We consider 7 films with (100) faces that contain copper. Their mean nearest-neighbour distance and work function were computed in the unnamed code at the PBE level and are listed below.

```
crystal            crystal structure                    film  mean nearest-neighbour distance (Å)  work function (eV)
Cu5Pt(100)                      C2/m                  12.9 Å                                2.589               4.891
Al5Ni2Cu5Ag3(100)                  –  8 Å, Ni at the surface                                2.530               4.345
Al5CoCu(100)                       –  9 Å, Cu at the surface                                2.500               4.455
Al5Cu5Ag3Pt2(100)                  –  8 Å, Pt at the surface                                2.555               4.469
AlCuAg(100)                     I4mm                  14.2 Å                                2.602               4.111
Al2Cu(100)                         –  9 Å, Al at the surface                                2.487               4.085
ZnCu2PbS4(100)                   I-4                  11.1 Å                                2.290               4.974
```

In this table, the mean nearest-neighbour distance and the work function show no clear relation. The mean nearest-neighbour distance reaches its maximum for AlCuAg(100) and its minimum for ZnCu2PbS4(100). The two values are 2.602 Å and 2.290 Å.